Crystals that contain magnesium and their calculated minimum direct gaps

The following values are calculated, not measured: minimum direct gaps for 16 crystals that contain magnesium, obtained with PBEsol in FLEUR MaX-R8.1. The crystal structures had been relaxed with r2SCAN before these calculations. The mean atomic mass follows from the formula alone and was not calculated.

| crystal | structure | minimum direct gap (eV) | mean atomic mass (u) |
|---|---|---|---|
| MgF2 | rutile | 7.0 | 20.8 |
| MgGeO3 | R-3 | 4.2 | 29.0 |
| MgTiO3 | R3c | 3.6 | 24.0 |
| Li2MgZrO4 | I-4m2 | 3.3 | 24.2 |
| MgGeO3 | Cmcm | 2.9 | 29.0 |
| MgTe | R3m | 2.3 | 76.0 |
| Mg2ZnCdO4 | P4/mmm | 2.2 | 36.3 |
| MgZnO2 | C2/m | 2.0 | 30.4 |
| Mg2TeSe | P3m1 | 1.7 | 63.8 |
| BaMg2P2 | P-3m1 | 1.7 | 49.6 |
| MgCdO2 | P4/nmm | 1.5 | 42.2 |
| MgCdSe2 | P-4m2 | 1.4 | 73.7 |
| Mg2Zn3CdO6 | Pmmm | 1.3 | 37.8 |
| BaMg2N2 | P-3m1 | 1.3 | 42.8 |
| LuMgCuAs2 | P3m1 | 1.0 | 82.5 |
| Mg4CBr4 | I4/mmm | 0.9 | 47.6 |

At the upper end of the minimum direct gap values is MgF2 with 7.0 eV. At the lower end is Mg4CBr4 with 0.9 eV. The mean atomic mass and the minimum direct gap broadly move in opposite directions. Crystals with a higher mean atomic mass mostly have a smaller minimum direct gap. An exception is MgTe: its mean atomic mass (76.0 u) is higher than that of Mg2Zn3CdO6 (37.8 u), yet its minimum direct gap (2.3 eV) is larger than that of Mg2Zn3CdO6 (1.3 eV).